## The mean nearest-neighbour distance, entropy at 298 K, linear thermal expansion coefficient at 300 K and longitudinal speed of sound of crystals that contain indium

Calculations with PET-OMAD-S in UPET provided the mean nearest-neighbour distance, entropy at 298 K, linear thermal expansion coefficient at 300 K and longitudinal speed of sound of 13 crystals that contain indium, which are listed in the table below.

```
crystal             mean nearest-neighbour distance (Å)  entropy at 298 K (J/(K·mol of atoms))  linear thermal expansion at 300 K (×10⁻⁶/K)  longitudinal speed of sound (km/s)
In2CdTe4 (I-4)                                     2.81                                     47                                           12                                2.70
AlIn3Sb4 (I-42m)                                   2.73                                     42                                            6                                3.66
ZnIn2Se4 (I-4)                                     2.50                                     40                                            7                                3.22
GaIn2Sb2P (I-4m2)                                  2.62                                     39                                            6                                3.91
InCu3 (Cu3Au type)                                 2.68                                     39                                           19                                4.26
AlIn4As5 (I-4m2)                                   2.59                                     38                                            4                                4.12
Ga3InAs4 (P-4m2)                                   2.48                                     35                                            6                                4.37
CuInS2 (I-42d)                                     2.33                                     34                                            6                                4.60
ZrIn3N4 (Pm-3m)                                    2.33                                     24                                           16                                6.04
Al2InP2N (P3m1)                                    2.17                                     22                                            4                                6.39
NaInO2 (R-3m)                                      2.27                                     22                                           14                                5.47
YScIn2N4 (R-3m)                                    2.32                                     22                                            9                                6.53
ScInN2 (P3m1)                                      2.11                                     20                                            3                                6.18
```

The table shows a tendency for the longitudinal speed of sound to be lower in crystals whose entropy at 298 K is higher. One counterexample is YScIn2N4, whose entropy at 298 K of 22 J/(K·mol of atoms) is higher than that of ScInN2 (20 J/(K·mol of atoms)). Its longitudinal speed of sound of 6.53 km/s is nevertheless higher than the 6.18 km/s found for ScInN2. The highest longitudinal speed of sound in the table belongs to YScIn2N4 (6.53 km/s), the lowest to In2CdTe4 (2.70 km/s). Averaged over the 4 crystals that contain nitrogen, the longitudinal speed of sound is 6.29 km/s. For the remaining crystals the mean is 4.03 km/s.